I used UPET 0.3.1 with PET-OMat-S to calculate the distance to the site's neighbours, substitution energy and change in volume per atom of 12 copper-doped crystals that contain palladium. The table collects the results.

```json
[
  {"crystal": "MnPd", "crystal structure": "CsCl type", "defect": "Cu-doped, cell of 32 atoms", "mean distance to neighbours (Å)": 2.6953, "substitution energy (eV)": -0.1, "change in volume (%)": -0.85},
  {"crystal": "CoPdSi4", "crystal structure": "P4/mmm", "defect": "Cu-doped, cell of 24 atoms", "mean distance to neighbours (Å)": 2.4561, "substitution energy (eV)": 1.2, "change in volume (%)": -1.24},
  {"crystal": "NiPdSiGe", "crystal structure": "P2_1", "defect": "Cu-doped, cell of 32 atoms", "mean distance to neighbours (Å)": 2.6119, "substitution energy (eV)": 0.8, "change in volume (%)": 0.77},
  {"crystal": "PdPtSi", "crystal structure": "I-4m2", "defect": "Cu-doped, cell of 24 atoms", "mean distance to neighbours (Å)": 2.4624, "substitution energy (eV)": 1.0, "change in volume (%)": -0.50},
  {"crystal": "Mg4Pd3", "crystal structure": "R-3", "defect": "Cu-doped, cell of 28 atoms", "mean distance to neighbours (Å)": 2.9795, "substitution energy (eV)": 1.3, "change in volume (%)": -0.17},
  {"crystal": "Pd2Si", "crystal structure": "P-62m", "defect": "Cu-doped, cell of 27 atoms", "mean distance to neighbours (Å)": 2.4578, "substitution energy (eV)": 0.9, "change in volume (%)": -0.78},
  {"crystal": "MgPd5P", "crystal structure": "P4/mmm", "defect": "Cu-doped, cell of 28 atoms", "mean distance to neighbours (Å)": 2.7934, "substitution energy (eV)": 1.9, "change in volume (%)": -0.87},
  {"crystal": "CoPdIr2Si8", "crystal structure": "Cmmm", "defect": "Cu-doped, cell of 24 atoms", "mean distance to neighbours (Å)": 2.4453, "substitution energy (eV)": 1.9, "change in volume (%)": -0.93},
  {"crystal": "AuPd", "crystal structure": "R-3m", "defect": "Cu-doped, cell of 32 atoms", "mean distance to neighbours (Å)": 2.8111, "substitution energy (eV)": 0.0, "change in volume (%)": -1.05},
  {"crystal": "LiAl2AgPd4", "crystal structure": "R-3m", "defect": "Cu-doped, cell of 32 atoms", "mean distance to neighbours (Å)": 2.8221, "substitution energy (eV)": -0.4, "change in volume (%)": -1.36},
  {"crystal": "BePdF6", "crystal structure": "R-3", "defect": "Cu-doped, cell of 32 atoms", "mean distance to neighbours (Å)": 1.9576, "substitution energy (eV)": 1.1, "change in volume (%)": -0.28},
  {"crystal": "Zr2InPd2Sb", "crystal structure": "I-42d", "defect": "Cu-doped, cell of 24 atoms", "mean distance to neighbours (Å)": 2.7359, "substitution energy (eV)": 1.5, "change in volume (%)": -0.79}
]
```

In these data the substitution energy shows no clear dependence on the distance to the site's neighbours. For the neutral defects listed, the energies are relative to the pure elements, with which atoms are exchanged.